**The density of states near the Fermi level, minimum optical phonon frequency and maximum zone-centre phonon frequency without LO shift of crystals of two elements**

What follows is a table of 15 crystals of two elements together with their density of states near the Fermi level, minimum optical phonon frequency and maximum zone-centre phonon frequency without LO shift. The values are not measured but calculated, using vdW-DF-cx as implemented in SIESTA. The column of mean atomic masses is derived from the formulae and does not depend on the calculations.

| crystal | DOS within 0.2 eV of the Fermi level (states/eV per atom) | min. optical phonon at Γ (cm⁻¹) | max. phonon at Γ, no LO shift (cm⁻¹) | mean atomic mass (u) |
|---|---|---|---|---|
| VS2 (CdI2 type) | 0.716 | 245 | 437.76 | 38.35 |
| Li3La (Fm-3m) | 1.188 | 199 | 295.06 | 39.93 |
| Ga2Pt (antifluorite) | 0.411 | 160 | 171.24 | 111.51 |
| Cu3Pt (Cu3Au type) | 0.415 | 141 | 250.65 | 96.43 |
| TiSe2 (CdI2 type) | 0.283 | 136 | 295.11 | 68.60 |
| Zr2Ni (I4/mcm) | 1.047 | 126 | 212.70 | 80.38 |
| Al4Ni3 (C2/m) | 0.505 | 123 | 374.64 | 40.57 |
| ReMo2 (Fmmm) | 0.887 | 107 | 243.59 | 126.04 |
| HfTe2 (CdI2 type) | 0.263 | 99 | 182.51 | 144.56 |
| CuIr (WC type) | 1.158 | 99 | 246.33 | 127.88 |
| Cd2Pb (antifluorite) | 0.307 | 91 | 100.26 | 144.01 |
| ZrNi2 (cubic Laves) | 1.020 | 86 | 304.61 | 69.54 |
| Au5Sn (R32) | 0.270 | 54 | 157.26 | 183.93 |
| YBr (P-3m1) | 1.322 | 38 | 229.27 | 84.41 |
| CoN2 (CdI2 type) | 0.820 | -242 | 546.74 | 28.98 |

Of the crystals listed, CoN2 has the highest maximum zone-centre phonon frequency without LO shift, 546.74 cm⁻¹, and Cd2Pb the lowest, at 100.26 cm⁻¹. The mean atomic mass broadly moves against the maximum zone-centre phonon frequency without LO shift, so that crystals whose maximum zone-centre phonon frequency without LO shift is higher tend to have a mean atomic mass that is lower. The tendency does not hold everywhere. Compared with Zr2Ni, CuIr has the higher maximum zone-centre phonon frequency without LO shift (246.33 cm⁻¹ against 212.70 cm⁻¹) but a mean atomic mass that is higher, 127.88 u against 80.38 u. ZrNi2 and Li3La form another such case. The maximum zone-centre phonon frequency without LO shift of ZrNi2 (304.61 cm⁻¹) is higher than that of Li3La (295.06 cm⁻¹), and still the mean atomic mass of ZrNi2 is higher, at 69.54 u compared with 39.93 u. As the table of phonon frequencies is read, it should be kept in mind that a negative number represents an imaginary frequency, which in turn means that the structure cannot be stable in this form.